The table below lists 12 crystals of space group P-4m2 that contain antimony with their density, lattice parameter a and formation energy, all of them calculated with SevenNet-0 in SevenNet 0.13.0.

| crystal | density (g/cm³) | a (Å) | formation energy (eV/atom) |
|---|---|---|---|
| Ga2SbP | 4.900 | 4.0700 | −0.23 |
| Al2SbP | 3.464 | 4.0781 | −0.35 |
| GaAlSb2 | 4.676 | 4.4023 | −0.17 |
| La2ZnNiSb4 | 7.295 | 4.4410 | −0.74 |
| GaInSb2 | 5.339 | 4.5421 | −0.12 |
| CuSbTe2 | 5.530 | 4.4928 | −0.09 |
| Al2SbAs | 3.919 | 4.1957 | −0.32 |
| In2SbP | 5.068 | 4.3986 | −0.12 |
| Na2MnZnSb2 | 4.522 | 4.4325 | −0.23 |
| Al2Ga4Sb3P3 | 4.406 | 4.0762 | −0.27 |
| Ga2SbAs | 5.217 | 4.2124 | −0.22 |
| In2SbAs | 5.366 | 4.5206 | −0.16 |

Looking across the table, a larger lattice parameter a tends to come with a higher density. An exception is GaInSb2: its lattice parameter a is larger than that of La2ZnNiSb4 (4.5421 Å against 4.4410 Å), yet its density is lower (5.339 g/cm³ against 7.295 g/cm³). GaInSb2 comes out with the largest lattice parameter a in the table, 4.5421 Å, while Ga2SbP has the smallest, 4.0700 Å. The 4 crystals that contain phosphorus have a mean lattice parameter a of 4.1557 Å, while the others average 4.4049 Å. For Al2SbP 4.0781 Å, Ga2SbP 4.0700 Å, In2SbP 4.3986 Å, where one element moves down a group and nothing else changes, the lattice parameter a is not monotonic.